Listed here are 13 crystals that contain oxygen with their maximum zone-centre phonon frequency without LO shift and longitudinal speed of sound. The values come from calculations with PBEsol, run in Quantum ESPRESSO. Unlike the other columns, the mean atomic mass requires no calculation beyond the formula.

```
crystal            max. phonon at Γ, no LO shift (cm⁻¹)  mean atomic mass (u)  longitudinal speed of sound (km/s)
SiO2 (Pa-3)                                      805.95                 20.03                               11.83
AlHO2 (Pmn2_1)                                  1952.03                 15.00                               10.34
TiSiO4 (F-43m)                                  1073.34                 23.32                                8.97
TiO2 (I4_1/amd)                                  622.72                 26.62                                8.30
Mg4SiSnO8 (F-43m)                                780.99                 26.57                                7.92
K2TaNbO6 (P4/mmm)                                824.17                 44.80                                7.86
BaLaAlO4 (I4mm)                                  589.89                 52.46                                6.10
HfO2 (Pca2_1)                                    730.42                 70.16                                6.07
Ba2SnPbO6 (Fm-3m)                                702.81                 69.66                                5.54
LiCo2AgO4 (C2/m)                                 561.71                 37.08                                5.37
Zn3CdO4 (Cm)                                     533.15                 46.57                                5.32
KTlO2 (R-3m)                                     416.92                 68.87                                4.16
Ba3PbO (Pm-3m)                                   170.21                127.04                                3.39
```

The longitudinal speed of sound and the maximum zone-centre phonon frequency without LO shift mostly rise together in this table. Against the trend, SiO2 combines a higher longitudinal speed of sound than TiSiO4 (11.83 km/s versus 8.97 km/s) with a lower maximum zone-centre phonon frequency without LO shift (805.95 cm⁻¹ versus 1073.34 cm⁻¹).